Density of states near the Fermi level, maximum atomic spin moment and defect formation energy of point defects in crystals that contain iron: calculated values

For 11 point defects in crystals that contain iron, the density of states near the Fermi level, maximum atomic spin moment and defect formation energy were calculated with Quantum ESPRESSO at the PBE level. The results are given in the table.

| crystal | crystal structure | defect | DOS within 0.4 eV of the Fermi level (states/eV per atom) | max. spin moment of an atom (μB) | defect formation energy (eV) |
|---|---|---|---|---|---|
| FePt | P4/mmm | Fe-on-Pt antisite, +1.6% biaxial strain in the (001) plane, cell of 32 atoms | 0.8 | 3.062 | 0.36 |
| FeNi | R-3m | Fe-on-Ni antisite, cell of 32 atoms | 1.0 | 2.672 | 0.17 |
| VFeCoSi | F-43m | Co-on-Fe antisite, cell of 32 atoms | 0.7 | 1.171 | 0.10 |
| ZrNbFe4 | F-43m | Nb-on-Fe antisite, cell of 24 atoms | 1.1 | 1.796 | 0.89 |
| FeSi2 | P4/mmm | B interstitial, cell of 25 atoms | 0.4 | 0.330 | 2.61 |
| FeCoPd | I4mm | Pd vacancy, cell of 26 atoms | 1.0 | 2.944 | 1.85 |
| FeNi3 | Cu3Au type | H interstitial, cell of 33 atoms | 0.8 | 2.975 | 0.13 |
| FeCo | C2/m | Co vacancy (14-fold site), cell of 23 atoms | 0.7 | 2.788 | 1.63 |
| ZrFe2 | cubic Laves | Fe-on-Zr antisite, cell of 24 atoms | 0.8 | 2.878 | 0.04 |
| Mn2FeIr | Heusler | Ir-on-Mn antisite, cell of 32 atoms | 1.1 | 2.720 | 0.66 |
| Fe2Co21B6 | Fm-3m | B vacancy, cell of 28 atoms | 1.1 | 2.858 | 1.82 |

No clear relation between the defect formation energy and the maximum atomic spin moment is apparent in this table. Of all entries, the Fe-on-Pt antisite in FePt has the largest maximum atomic spin moment and the B interstitial in FeSi2 the smallest, with 3.062 μB and 0.330 μB respectively.

All defects are neutral. Their energies are given for atoms exchanged with the pure elements.